Comparison of distance to the site's neighbours and change in volume per atom across nickel-doped crystals that contain silicon

Calculations with PBEsol in VASP were carried out for 14 nickel-doped crystals that contain silicon, and the resulting distance to the site's neighbours and change in volume per atom are tabulated below.

| crystal | crystal structure | defect | mean distance to neighbours (Å) | change in volume (%) |
|---|---|---|---|---|
| Al2CuSiN4 | P-6m2 | Ni-doped, cell of 32 atoms | 1.777 | −0.3 |
| HfCo2Si2 | I4/mmm | Ni-doped, cell of 25 atoms | 2.236 | 0.2 |
| SrSi2 | P4_132 | Ni-doped, cell of 24 atoms | 2.239 | −1.5 |
| ScCo2Si2 | I4/mmm | Ni-doped, cell of 25 atoms | 2.249 | 0.1 |
| CoWSi4 | P4/mmm | Ni-doped, cell of 24 atoms | 2.310 | 0.4 |
| FePdSi4 | R-3m | Ni-doped, cell of 24 atoms | 2.346 | −2.7 |
| ZrIr2MoSi2 | Pmn2_1 | Ni-doped, cell of 24 atoms | 2.396 | −1.0 |
| Ti3Co3Si2Ge | P-62m | Ni-doped, cell of 27 atoms | 2.444 | −0.3 |
| FeCo2Si | Heusler | Ni-doped, cell of 32 atoms | 2.448 | −0.5 |
| WSi2 | I4/mmm | Ni-doped, cell of 27 atoms | 2.577 | −0.2 |
| PdPtSi | I-4m2 | Ni-doped, +3% biaxial strain in the (001) plane, cell of 24 atoms | 2.670 | −0.6 |
| IrSi | P2_13 | Ni-doped, cell of 32 atoms | 2.689 | −0.8 |
| TaSi2 | P6_422 | Ni-doped, cell of 27 atoms | 2.802 | −0.1 |
| NbSi2 | P6_422 | Ni-doped, cell of 27 atoms | 2.805 | −0.1 |

Of the crystals listed, Ni-doped CoWSi4 has the largest change in volume per atom (0.4 %), while Ni-doped FePdSi4 has the smallest change in volume per atom (−2.7 %). For the crystals listed here, the distance to the site's neighbours cannot be predicted from the change in volume per atom in any clear way. A mean change in volume per atom of 0.0 % is obtained for the 5 crystals that contain cobalt, and one of −0.8 % for the rest.